Computed gap between filled and empty levels and defect formation energy for point defects in crystals that contain selenium

The table below lists the gap between filled and empty levels and defect formation energy of 12 point defects in crystals that contain selenium, all calculated with r2SCAN in GPAW.

<table>
<tr><th>crystal</th><th>crystal structure</th><th>defect</th><th>gap between filled and empty levels (eV)</th><th>defect formation energy (eV)</th></tr>
<tr><td>CaSeO4</td><td>I4_1/a</td><td>O vacancy, cell of 23 atoms</td><td>3.710</td><td>1.23</td></tr>
<tr><td>MgZn2Se3</td><td>P3m1</td><td>Zn-on-Mg antisite, cell of 24 atoms</td><td>2.024</td><td>1.18</td></tr>
<tr><td>ZnHgSeS</td><td>R3m</td><td>S vacancy, cell of 27 atoms</td><td>0.749</td><td>1.88</td></tr>
<tr><td>Pb4TeSe2S</td><td>C2/m</td><td>Te-on-S antisite, cell of 32 atoms</td><td>0.724</td><td>0.40</td></tr>
<tr><td>SnPb4Se3S2</td><td>R-3m</td><td>O interstitial, cell of 31 atoms</td><td>0.314</td><td>-0.32</td></tr>
<tr><td>SnPb2Se3</td><td>P-3m1</td><td>Pb vacancy, cell of 23 atoms</td><td>0.278</td><td>1.35</td></tr>
<tr><td>Mg2BeSeS2</td><td>P3m1</td><td>Be vacancy, cell of 23 atoms</td><td>0.214</td><td>4.05</td></tr>
<tr><td>ZnAlInSe4</td><td>I-4</td><td>Al vacancy, cell of 34 atoms</td><td>0.023</td><td>5.46</td></tr>
<tr><td>ZrSeS</td><td>Imma</td><td>S vacancy, cell of 23 atoms</td><td>0.000</td><td>3.44</td></tr>
<tr><td>CdPbTeSe</td><td>R3m</td><td>Pb vacancy, cell of 27 atoms</td><td>0.000</td><td>1.91</td></tr>
<tr><td>Na3CaYSe4</td><td>P-43m</td><td>Ca-on-Y antisite, cell of 36 atoms</td><td>0.000</td><td>1.91</td></tr>
<tr><td>Cd6TeSe3S2</td><td>Pm</td><td>Cd interstitial, cell of 25 atoms</td><td>0.000</td><td>2.56</td></tr>
</table>

Of all the crystals in the table, the Al vacancy in ZnAlInSe4 has the highest defect formation energy at 5.46 eV, while the O interstitial in SnPb4Se3S2 has the lowest defect formation energy at -0.32 eV. If you sort the crystals by gap between filled and empty levels, the defect formation energy generally falls as you go, if not at every single step.

The Be vacancy in Mg2BeSeS2 goes against this: its gap between filled and empty levels is larger than that of the Pb vacancy in CdPbTeSe (0.214 eV against 0.000 eV), yet its defect formation energy is higher (4.05 eV against 1.91 eV). Comparing the O vacancy in CaSeO4 with the O interstitial in SnPb4Se3S2 gives a further exception. Although the O vacancy in CaSeO4 has the larger gap between filled and empty levels of the two (3.710 eV versus 0.314 eV), its defect formation energy is higher: 1.23 eV for the O vacancy in CaSeO4 and -0.32 eV for the O interstitial in SnPb4Se3S2. If we split the table, the 4 crystals that contain lead come to a mean defect formation energy of 0.83 eV, against 2.71 eV for all others.

All defects here are neutral. Their energies refer to atoms exchanged with the pure elements.